# Lattice parameter b and mean nearest-neighbour distance of crystals of space group C222 that contain gold

Here are calculated lattice parameter b and mean nearest-neighbour distance for 12 crystals of space group C222 that contain gold. The calculations were done with PBEsol in GPAW.

```
crystal     b (Å)  mean nearest-neighbour distance (Å)
CdAuPb8     11.97                               2.9565
TiAl8Au3     9.13                               2.6969
CoAuSn8     11.30                               2.6840
AgAuBi8     13.03                               2.9416
AuPdBi4Sb4  12.37                               2.8532
AuSn8Sb     12.00                               2.9025
AgAuSn8     11.67                               2.8576
In8CdAu     11.74                               2.8396
CdAuSn8     11.78                               2.8779
AuPdSn8     11.56                               2.7933
CuAuSn8     11.59                               2.7708
In8CuAu     11.93                               2.7328
```

Of all entries, AgAuBi8 has the largest lattice parameter b, at 13.03 Å, and TiAl8Au3 has the smallest, at 9.13 Å. As a rule, the larger the mean nearest-neighbour distance, the larger the lattice parameter b, although the trend is not strict. One exception is AgAuSn8: its mean nearest-neighbour distance is larger than that of In8CuAu (2.8576 Å against 2.7328 Å), yet its lattice parameter b is smaller (11.67 Å against 11.93 Å). I also found CdAuPb8 and AuPdBi4Sb4 going against it. With 2.9565 Å against 2.8532 Å, CdAuPb8 has a larger mean nearest-neighbour distance than AuPdBi4Sb4, while its lattice parameter b of 11.97 Å is smaller than that of AuPdBi4Sb4, which is 12.37 Å.